### Bulk modulus, Young's modulus, mean nearest-neighbour distance and minimum optical phonon frequency for crystals of space group C2/m: calculated values

We computed bulk modulus, Young's modulus, mean nearest-neighbour distance and minimum optical phonon frequency with EAM in LAMMPS for 9 crystals of space group C2/m, and the table gives the results.

| crystal | bulk modulus (GPa) | Young's modulus (GPa) | mean nearest-neighbour distance (Å) | min. optical phonon at Γ (cm⁻¹) |
|---|---|---|---|---|
| Co3Cu | 165.6 | 165 | 2.505 | 126.10 |
| Al4Ni3 | 134.6 | 114 | 2.396 | 118.74 |
| CoCu3 | 130.4 | 145 | 2.532 | 112.68 |
| AlCu5 | 144.5 | 140 | 2.545 | 93.65 |
| CoCuAg2 | 135.9 | 116 | 2.717 | 92.86 |
| Co3Pd4 | 194.0 | 150 | 2.585 | 90.86 |
| Re2W5 | 427.3 | 517 | 2.663 | 87.49 |
| Ni5Ag2 | 120.9 | 92 | 2.522 | 75.01 |
| Mg2Ag5 | 80.9 | 52 | 2.934 | 71.65 |

There is a clear tendency in the table for a larger mean nearest-neighbour distance to come with a lower minimum optical phonon frequency. Look at CoCuAg2 and Ni5Ag2 to see that the rule is not strict: CoCuAg2 has a larger mean nearest-neighbour distance (2.717 Å against 2.522 Å), but a higher minimum optical phonon frequency (92.86 cm⁻¹ against 75.01 cm⁻¹). With mean nearest-neighbour distances of 2.505 Å and 2.522 Å, Co3Cu and Ni5Ag2 are almost alike in this respect, yet their minimum optical phonon frequencies differ clearly (126.10 cm⁻¹ and 75.01 cm⁻¹).